Computed lattice parameter a and density of crystals of space group I4_1md that contain sulfur

The following table covers 8 crystals of space group I4_1md that contain sulfur. It shows their calculated lattice parameter a and density, obtained with PET-OMat-S in UPET. Keep in mind that the mean atomic mass is fixed by the formula. It is not an outcome of the calculations.

```json
[
  {"crystal": "SnSeS", "a (Å)": 7.6143, "mean atomic mass (u)": 77, "density (g/cm³)": 4.9},
  {"crystal": "In2S3", "a (Å)": 7.3621, "mean atomic mass (u)": 65, "density (g/cm³)": 3.4},
  {"crystal": "Ga2TeS2", "a (Å)": 7.2157, "mean atomic mass (u)": 66, "density (g/cm³)": 4.1},
  {"crystal": "Al2TeS2", "a (Å)": 7.1456, "mean atomic mass (u)": 49, "density (g/cm³)": 3.1},
  {"crystal": "Ga2S3", "a (Å)": 6.8533, "mean atomic mass (u)": 47, "density (g/cm³)": 3.1},
  {"crystal": "Al2S3", "a (Å)": 6.7849, "mean atomic mass (u)": 30, "density (g/cm³)": 2.0},
  {"crystal": "Ti2TeS2", "a (Å)": 6.4941, "mean atomic mass (u)": 57, "density (g/cm³)": 4.2},
  {"crystal": "B2TeS2", "a (Å)": 6.2444, "mean atomic mass (u)": 43, "density (g/cm³)": 4.2}
]
```

Of all the crystals here, SnSeS has the largest lattice parameter a, with 7.6143 Å. The smallest lattice parameter a is found for B2TeS2, with 6.2444 Å. For most crystals here, the lattice parameter a and the mean atomic mass change in the same direction. A larger lattice parameter a usually comes with a higher mean atomic mass. Ga2S3 and Ti2TeS2 go against this tendency. Ga2S3 has the larger lattice parameter a of the two (6.8533 Å and 6.4941 Å), but its mean atomic mass of 47 u is lower than that of Ti2TeS2, which is 57 u.